Computed with PBE+D3(BJ) (GPAW 26.7.0): density of states near the Fermi level, formation energy, volume per atom and density for 9 crystals that contain arsenic.

| crystal | structure | DOS within 0.2 eV of the Fermi level (states/eV per atom) | formation energy (eV/atom) | volume per atom (Å³) | density (g/cm³) |
|---|---|---|---|---|---|
| BiSbAs2I2 | P-6m2 | 0.998 | 0.17 | 33.578 | 6.05 |
| NbAsTe2Se2 | P-6m2 | 0.711 | -0.34 | 23.517 | 6.84 |
| VAsF | P3m1 | 0.613 | -1.09 | 14.168 | 5.66 |
| ZrSnAs2I2 | P2/m | 0.575 | -0.44 | 29.562 | 5.74 |
| Fe2AsCl | P4mm | 0.474 | -0.07 | 17.639 | 5.23 |
| CaHg2As2 | I4/mmm | 0.468 | -0.29 | 24.907 | 7.88 |
| NbAs2 | I4/mmm | 0.465 | -0.48 | 16.203 | 8.29 |
| AlCuAsBr | R3m | 0.428 | -0.07 | 20.890 | 4.88 |
| As2TeC2 | P-3m1 | 0.229 | 0.81 | 15.931 | 6.28 |

Here the formation energy and the density look unrelated. The density ranges from 4.88 g/cm³ for AlCuAsBr to 8.29 g/cm³ for NbAs2.